# Table of maximum zone-centre phonon frequency without LO shift, minimum optical phonon frequency and formation energy for crystals that contain strontium

Calculations with PBEsol in VASP were carried out for 8 crystals that contain strontium, and the resulting maximum zone-centre phonon frequency without LO shift, minimum optical phonon frequency and formation energy are tabulated below.

```
crystal,structure,"max. phonon at Γ, no LO shift (cm⁻¹)",min. optical phonon at Γ (cm⁻¹),formation energy (eV/atom)
Sr2NiCuSb2,P-6m2,214.9,62.4,-0.673
SrCuPdGe2,I-4m2,214.6,40.9,-0.557
NaSrP,P4/nmm,275.2,61.2,-0.623
SrAlSi,P-6m2,432.3,116.1,-0.417
SrAg5,P6/mmm,197.7,50.4,-0.175
Sr3ZnO4,Cmmm,486.6,-86.5,-2.330
KSrCO3F,P-6m2,1430.1,60.1,-2.488
Sr4Bi2O,I4/mmm,283.0,-51.6,-1.538
```

The highest formation energy in the table is found for SrAg5 (-0.175 eV/atom), the lowest for KSrCO3F (-2.488 eV/atom). A tendency is seen for the formation energy to be lower in crystals whose maximum zone-centre phonon frequency without LO shift is higher. An exception is SrAlSi: its maximum zone-centre phonon frequency without LO shift is higher than that of Sr2NiCuSb2 (432.3 cm⁻¹ against 214.9 cm⁻¹), yet its formation energy is higher (-0.417 eV/atom against -0.673 eV/atom). For the 3 crystals that contain oxygen, the formation energy averages -2.119 eV/atom. The remaining crystals average -0.489 eV/atom.

A negative value in the table denotes an imaginary phonon frequency. Such a frequency indicates that the structure is not stable in this form. No statement on whether these crystals can be made is implied by the calculations. Some of them have not been made and exist only on paper.